**Crystals that contain palladium, calculated Poisson's ratio and elastic constant C44**

For 12 crystals that contain palladium, the table gives the Poisson's ratio and elastic constant C44, as calculated with PET-OMat-S in UPET 0.3.1.

```
crystal             Poisson's ratio  C44 (GPa)
Ni4Pd3SiGe4 (I4mm)            0.449          2
In4NiPd (P4/mmm)              0.340         27
PdPb (NiAs type)              0.401         35
Ga2PdPt (P4/mmm)              0.426         37
HfPd (CsCl type)              0.440         38
CoNi2Pd (P-6m2)               0.330         53
ScPd7As2 (I4/mmm)             0.358         54
FePd (WC type)                0.334         56
FeAgPd6 (P4/mmm)              0.346         77
Ni2PdPt (I-4m2)               0.348         87
CoNiPd4 (P4/nmm)              0.325         94
Fe3Co2Pd (P4/mmm)             0.325        100
```

In most cases, the crystal with the higher Poisson's ratio has the lower elastic constant C44. Counterexample: Ni2PdPt and CoNi2Pd. Poisson's ratio: 0.348 and 0.330. Elastic constant C44: 87 GPa and 53 GPa. So Ni2PdPt has the higher Poisson's ratio and yet the higher elastic constant C44.

The elastic constant C44 is highest for Fe3Co2Pd (100 GPa) and lowest for Ni4Pd3SiGe4 (2 GPa). Mean elastic constant C44: 82 GPa for the 3 crystals that contain cobalt, 46 GPa for the rest.